r2SCAN+D4 calculations in VASP 6.6.1 give the mean nearest-neighbour distance, formation energy and density shown below for 8 crystals that contain antimony.

\begin{tabular}{lrrr}
\hline
crystal & mean nearest-neighbour distance (Å) & formation energy (eV/atom) & density (g/cm³) \\
\hline
GaSb3Te2S4 (Cm) & 2.587 & -0.305 & 5.15 \\
Sb2O3 (Fd-3m) & 1.987 & -1.498 & 5.68 \\
Sb4Te2Se3S (Pm) & 2.867 & -0.240 & 5.87 \\
Sb2TeSeS (Pm) & 2.818 & -0.237 & 5.70 \\
InSbSe3 (R3m) & 2.759 & -0.477 & 5.93 \\
BiSbTe3 (P2/m) & 3.050 & -0.203 & 6.92 \\
Mg2SbTe2 (P6\_3/mmc) & 2.871 & -0.356 & 5.00 \\
BiSb3Te6 (Pm) & 3.020 & -0.169 & 6.61 \\
\hline
\end{tabular}

Values of mean nearest-neighbour distance run from 1.987 Å (Sb2O3) up to 3.050 Å (BiSbTe3). Crystals whose mean nearest-neighbour distance is larger tend to have a higher formation energy as well. This does not hold for Mg2SbTe2 and Sb2TeSeS. Although Mg2SbTe2 has the larger mean nearest-neighbour distance (2.871 Å against 2.818 Å), its formation energy of -0.356 eV/atom is lower than the -0.237 eV/atom of Sb2TeSeS. Some of these crystals exist only on paper, and calculations of this kind do not show which can be made.